# Calculated elastic constant C12, effective electron mass, elastic constant C13 and elastic constant C33 of crystals that contain indium

The table lists the elastic constant C12, effective electron mass, elastic constant C13 and elastic constant C33 of 7 crystals that contain indium, calculated with r2SCAN+D3(BJ) in the unnamed code.

| crystal | C12 (GPa) | electron mass (mₑ) | C13 (GPa) | C33 (GPa) |
|---|---|---|---|---|
| ScInCu2O4 (P-3m1) | 79 | 0.5 | 111.31 | 383 |
| In4TeSeS2 (P3m1) | 24 | 0.1 | 11.95 | 31 |
| AlInCu2O4 (P-3m1) | 92 | 0.6 | 112.82 | 479 |
| ScInN2 (R-3m) | 117 | 0.7 | 102.77 | 386 |
| Sc3In2N5 (I4/mmm) | 82 | 0.3 | 131.18 | 351 |
| LuInCu2O4 (P-3m1) | 77 | 0.5 | 108.12 | 343 |
| ZnGaIn3CdO8 (R3m) | 129 | 0.2 | 108.98 | 247 |

The values of effective electron mass span from 0.7 mₑ for ScInN2 down to 0.1 mₑ for In4TeSeS2. The elastic constant C33 and the effective electron mass tend to rise together across the table. AlInCu2O4 has a higher elastic constant C33 than ScInN2, 479 GPa against 386 GPa. Its effective electron mass is nevertheless smaller, 0.6 mₑ against 0.7 mₑ. Averaged over the 3 crystals that contain copper, the effective electron mass is 0.5 mₑ. The remaining crystals average 0.3 mₑ.